**Density, elastic constant C11 and elastic constant C33 of crystals that contain tungsten**

Take 14 crystals that contain tungsten. Their density, elastic constant C11 and elastic constant C33 were worked out with PET-MAD-S 1.6 in UPET, and that is what the table shows.

| crystal | structure | density (g/cm³) | C11 (GPa) | C33 (GPa) |
|---|---|---|---|---|
| Li2WGeTe6 | R3 | 6.48 | 47.95 | 39 |
| InWAs3 | R-3c | 7.95 | 186.88 | 110 |
| V3WAs4 | P-3m1 | 8.66 | 233.67 | 332 |
| W2MoSi5Ge | I4mm | 9.18 | 354.05 | 454 |
| Hf3W2C5 | I-4m2 | 11.03 | 299.29 | 273 |
| Ti2TaWN2 | P4mm | 11.05 | 348.26 | 168 |
| WMo2N3 | P-6m2 | 11.43 | 467.41 | 569 |
| NbWCN | P4/mmm | 11.75 | 315.26 | 646 |
| TaW2Mo2C5 | P3m1 | 12.44 | 556.53 | 672 |
| VWN | P4/nmm | 12.53 | 447.71 | 452 |
| TaWMoN3 | P3m1 | 13.45 | 479.32 | 557 |
| AlW6SiC4 | P-6m2 | 13.77 | 369.08 | 418 |
| W2MoN3 | P-62c | 13.87 | 509.45 | 610 |
| TaWCN | R3m | 15.08 | 416.83 | 422 |

Of all the crystals here, the density is highest for TaWCN (15.08 g/cm³) and lowest for Li2WGeTe6 (6.48 g/cm³). Looking across the table, a higher density tends to come with a higher elastic constant C11.

The tendency does not hold for every pair. TaWCN has the higher density (15.08 g/cm³ against 12.44 g/cm³ for TaW2Mo2C5), yet its elastic constant C11 of 416.83 GPa is lower than that of TaW2Mo2C5, at 556.53 GPa. We see the same kind of exception again with AlW6SiC4 and WMo2N3. Here AlW6SiC4 has the higher density, 13.77 g/cm³ against 11.43 g/cm³ for WMo2N3, so you might expect its elastic constant C11 to follow, but the elastic constant C11 of AlW6SiC4 is lower, at 369.08 GPa compared with 467.41 GPa. Of the crystals here, 7 contain nitrogen. Their mean density is 12.74 g/cm³, against 9.93 g/cm³ for the others.